For 8 crystals that contain cobalt, degree of spin polarisation near the Fermi level, maximum atomic spin moment and density of states near the Fermi level were computed at the v2-sregTM level with VASP, as listed below. Structures were relaxed beforehand with PBEsol.

| crystal | structure | degree of spin polarisation (%) | max. spin moment of an atom (μB) | DOS within 0.2 eV of the Fermi level (states/eV per atom) |
|---|---|---|---|---|
| TiCo3 | Cu3Au type | 84.67 | 1.1 | 0.94 |
| FeCo3 | Cu3Au type | 60.21 | 2.6 | 0.73 |
| Fe6CoGe | P4/mmm | 41.72 | 2.4 | 0.73 |
| Al2Fe4Co | R-3m | 17.06 | 2.2 | 0.73 |
| AlCo3 | Cu3Au type | 73.92 | 1.4 | 0.72 |
| MnCoGe | P6_3/mmc | 8.43 | 2.7 | 0.69 |
| MnAlCo2 | Heusler | 86.98 | 2.6 | 0.49 |
| MnCoRhGe | F-43m | 95.15 | 3.4 | 0.26 |

TiCo3 has the highest density of states near the Fermi level in the table, 0.94 states/eV per atom, and MnCoRhGe the lowest, 0.26 states/eV per atom. Where the density of states near the Fermi level is higher, the maximum atomic spin moment is usually smaller. FeCo3 and AlCo3 go against this: FeCo3 has the higher density of states near the Fermi level (0.73 states/eV per atom against 0.72 states/eV per atom), yet its maximum atomic spin moment is larger, 2.6 μB against 1.4 μB. Mean density of states near the Fermi level: 0.48 states/eV per atom for the 3 entries that contain manganese, 0.77 states/eV per atom for the rest. FeCo3: density of states near the Fermi level 0.73 states/eV per atom, maximum atomic spin moment 2.6 μB. AlCo3: density of states near the Fermi level 0.72 states/eV per atom, maximum atomic spin moment 1.4 μB. Close in density of states near the Fermi level, far apart in maximum atomic spin moment.